### Band gap and electron affinity of films that contain magnesium

Listed below are 10 films that contain magnesium with their band gap and electron affinity, as obtained from PBE calculations in GPAW 26.7.0 with local orbitals.

| crystal | crystal structure | film | band gap (eV) | electron affinity (eV) |
|---|---|---|---|---|
| MgPbTeSe(11-20) | R3m | 8.5 Å | 1.6 | 3.51 |
| Mg2SeS(11-20) | P3m1 | 10.4 Å | 3.0 | 3.42 |
| CaMg2Bi2(11-20) | P-3m1 | 9.6 Å | 0.6 | 3.47 |
| MgTe(110) | zinc blende | 11.5 Å | 2.4 | 3.40 |
| Mg2AsI(11-20) | R3m | 8.8 Å | 1.3 | 3.80 |
| Mg2Pb(110) | antifluorite | 4.9 Å | 0.2 | 3.38 |
| Mg2PBr(11-20) | R3m | 16.9 Å | 0.8 | 4.28 |
| MgCdSeS(11-20) | P3m1 | 6.3 Å | 2.3 | 3.75 |
| MgZnO2(10-10) | R-3m | 4.4 Å | 0.9 | 3.29 |
| MgSnAs2(110) | I-42d | 6.5 Å | 0.5 | 4.57 |

The largest electron affinity in the table is found for MgSnAs2(110) (4.57 eV), the smallest for MgZnO2(10-10) (3.29 eV). No clear relation between the band gap and the electron affinity is seen in this table.